# Table of volume per atom, shear modulus, maximum zone-centre phonon frequency without LO shift and elastic constant C12: crystals of four elements

The volume per atom, shear modulus, maximum zone-centre phonon frequency without LO shift and elastic constant C12 of 13 crystals of four elements were computed with VASP, using PBEsol, and are shown in the following table.

```
crystal             volume per atom (Å³)  shear modulus (GPa)  max. phonon at Γ, no LO shift (cm⁻¹)  C12 (GPa)
Li2MoGeO6 (R-3)                     9.50                107.9                                 858.4      62.40
Ca2TiSnO6 (P4/mmm)                 12.25                 95.1                                 844.5     135.72
MgAl4HgO8 (F-43m)                  10.24                 72.6                                 811.2     155.45
Al2GaP2N (I-4m2)                   16.31                 58.5                                 507.3      57.79
ZrHfGe2O8 (P-4m2)                  12.35                 57.7                                 737.8     101.66
LiMgPdSn (F-43m)                   16.60                 41.6                                 350.5      70.73
Al2GaSbP2 (I-4m2)                  23.04                 39.3                                 411.9      28.98
Al3CuP2Te2 (P-4m2)                 23.48                 32.7                                 413.7      36.11
GaIn5SbAs5 (P3m1)                  28.34                 25.7                                 242.0      38.30
Al2CuAgSe4 (I-4)                   22.67                 23.2                                 361.2      56.97
Mg2Zn3Se2S3 (R3m)                  21.80                 22.7                                 361.0      47.95
Cd2Hg2SeS3 (P3m1)                  26.03                 15.8                                 286.4      50.32
NaInCd2Se4 (I-42m)                 29.24                 10.8                                 208.2      36.32
```

There is a tendency for the elastic constant C12 to be lower when the volume per atom is larger. One exception is GaIn5SbAs5. Its volume per atom is larger than that of Al2GaSbP2 (28.34 Å³ against 23.04 Å³), and still its elastic constant C12, at 38.30 GPa, is higher than that of Al2GaSbP2, at 28.98 GPa. Averaged over the 4 crystals that contain oxygen, the elastic constant C12 is 113.81 GPa. The remaining crystals give a mean of 47.05 GPa. No crystal in the table exceeds the elastic constant C12 of MgAl4HgO8, which is 155.45 GPa, and none falls below that of Al2GaSbP2, which is 28.98 GPa.